# Crystals of space group P-6m2: mean nearest-neighbour distance and elastic constant C12

Values for mean nearest-neighbour distance and elastic constant C12 of 18 crystals of space group P-6m2 come from MACE-MPA-0 calculations run in MACE. Mean atomic mass comes straight from the formula, not from the calculations.

| crystal | mean nearest-neighbour distance (Å) | C12 (GPa) | mean atomic mass (u) |
|---|---|---|---|
| ScNbBr2N2 | 2.1983 | 47.4 | 54 |
| Nb4MoC2N3 | 2.2180 | 271.9 | 53 |
| Zn2TeSe | 2.7544 | 58.5 | 84 |
| TiTaN2 | 2.1857 | 208.4 | 64 |
| BaCdPt | 3.0182 | 62.8 | 148 |
| TiNbAlC | 2.3224 | 115.0 | 45 |
| Sc2Zr2GaIn | 2.9139 | 85.3 | 76 |
| Ru4WMo3 | 2.7342 | 210.1 | 109 |
| Nb4AlCdC2 | 2.3885 | 102.7 | 67 |
| Mg3BiAs2P | 2.6116 | 52.2 | 66 |
| Na6CS | 2.7282 | 28.6 | 23 |
| MnFe2Pd | 2.5215 | 119.6 | 68 |
| Mn2Co2SiGe | 2.3806 | 137.7 | 55 |
| Sc2GaInO6 | 2.0559 | 153.8 | 37 |
| SiC | 1.7722 | 116.3 | 20 |
| GaInBi2Se6 | 2.7089 | 52.0 | 108 |
| Cu3Pd3Sn2 | 2.7239 | 86.1 | 93 |
| MnMoCS | 2.1991 | 77.8 | 49 |

Crystals with a larger mean nearest-neighbour distance mostly have a higher mean atomic mass too. Na6CS breaks the pattern relative to TiTaN2, with a larger mean nearest-neighbour distance (2.7282 Å vs 2.1857 Å) but a lower mean atomic mass (23 u vs 64 u). The mean nearest-neighbour distance ranges from 1.7722 Å for SiC to 3.0182 Å for BaCdPt.